## Calculated band gaps for crystals that contain germanium

For 16 crystals that contain germanium we calculated the band gaps with HSE06, using PySCF, and the results are collected in the table below. The geometries used here come from earlier relaxations with r2SCAN. Unlike the other columns, the mean atomic mass comes straight from the chemical formula and was not calculated.

```
crystal     structure  band gap (eV)  mean atomic mass (u)
Ba3GeO          Pm-3m            0.0                   100
Ge3Te2Se        P-3m1            0.5                    92
GeSe        rock salt            0.2                    76
ZnCu2GeSe4      I-42m            0.5                    73
Ru4Si3Ge           R3            0.6                    70
SiGe7            Amm2            0.0                    67
Si3Ge4Sn         Amm2            0.6                    62
SiGe3          P2_1/m            0.6                    61
Si5GeSn2         Cmm2            0.7                    56
Si3Ge5             Cm            0.8                    56
SiGe            P-6m2            1.0                    50
SiGe             P3m1            0.8                    50
SiGe             Pmna            1.0                    50
ZnCu2GeS4       I-42m            1.3                    49
Si3Ge           P-4m2            1.1                    39
SiGeO4           Cmmm            4.9                    27
```

The band gap and the mean atomic mass broadly move in opposite directions: a larger band gap usually comes with a lower mean atomic mass. Ge3Te2Se and SiGe7 go against this tendency: with a band gap of 0.5 eV, Ge3Te2Se exceeds SiGe7 (0.0 eV) in this respect, yet its mean atomic mass, 92 u, is higher than that of SiGe7, 67 u.